# Table of distance to the site's neighbours and change in volume per atom for point defects in crystals that contain tungsten

The following table collects the calculated distance to the site's neighbours and change in volume per atom of 11 point defects in crystals that contain tungsten. The calculations were carried out in MACE at the MACE-MPA-0 level.

```
crystal    crystal structure                                             defect  mean distance to neighbours (Å)  change in volume (%)
Ta2WMo                  C2/m                                             20% Bi                             2.90                 1.869
WGe2                  I4/mmm                         Sn-doped, cell of 27 atoms                             2.81                 1.470
Ti3Al11W2               P4mm                                           4.55% Sn                             2.86                 1.449
TiAl6W                P4/mmm                         Hf-doped, cell of 32 atoms                             2.81                 1.135
W2C                     Pbcn                          B-doped, cell of 24 atoms                             2.15                 0.542
WO3                     Cmcm  12.5% Ta, +2.4% biaxial strain in the (010) plane                             1.99                 0.362
BaWO4                 I4_1/a                         Mo-doped, cell of 24 atoms                             1.80                −0.120
WSi2                  P6_222                         Co-doped, cell of 27 atoms                             2.56                −0.396
NbWCN                   P3m1                                           11.1% Ti                             2.23                −0.471
HfW2             cubic Laves                          V-doped, cell of 24 atoms                             2.66                −0.640
ZrHfW4                 F-43m                         Ti-doped, cell of 24 atoms                             3.18                −0.717
```

No systematic dependence of the distance to the site's neighbours on the change in volume per atom can be discerned among the crystals listed. Of all crystals listed, Ti-doped ZrHfW4 has the largest distance to the site's neighbours (3.18 Å) and Mo-doped BaWO4 the smallest (1.80 Å).